## Results for crystals that contain selenium: band gap, static permittivity and electronic permittivity

The table gives band gap, static permittivity and electronic permittivity of 6 crystals that contain selenium. These are calculated values, obtained with PBEsol in the unnamed code. Note on the mass column: it is taken from the formula and was not calculated.

\begin{tabular}{lrrrrr}
\hline
crystal & structure & mean atomic mass (u) & band gap (eV) & static relative permittivity & electronic relative permittivity \\
\hline
AlCuSe2 & R-3m & 62 & 0.91 & 10.9 & 7.95 \\
ZnBeSe2 & P-4m2 & 58 & 2.36 & 9.1 & 6.70 \\
MgZn3Te2Se2 & C2 & 79 & 1.38 & 10.2 & 7.46 \\
Zn3CdSeS3 & P3m1 & 60 & 1.32 & 9.6 & 6.48 \\
Li2Se & antifluorite & 31 & 2.82 & 7.9 & 4.42 \\
ZnAlAsSe & R3m & 62 & 1.34 & 11.0 & 8.46 \\
\hline
\end{tabular}

Sorting by static permittivity roughly reverses the order by band gap. A higher static permittivity mostly means a smaller band gap. MgZn3Te2Se2 and Zn3CdSeS3 do not fit. With 10.2 against 9.6, MgZn3Te2Se2 has the higher static permittivity. Its band gap, 1.38 eV, is nonetheless larger than that of Zn3CdSeS3, 1.32 eV. The band gap of Li2Se is the largest in the set (2.82 eV). The band gap of AlCuSe2 is the smallest (0.91 eV).

Whether each of these crystals can actually be made is not shown by these calculations. Some are known only on paper.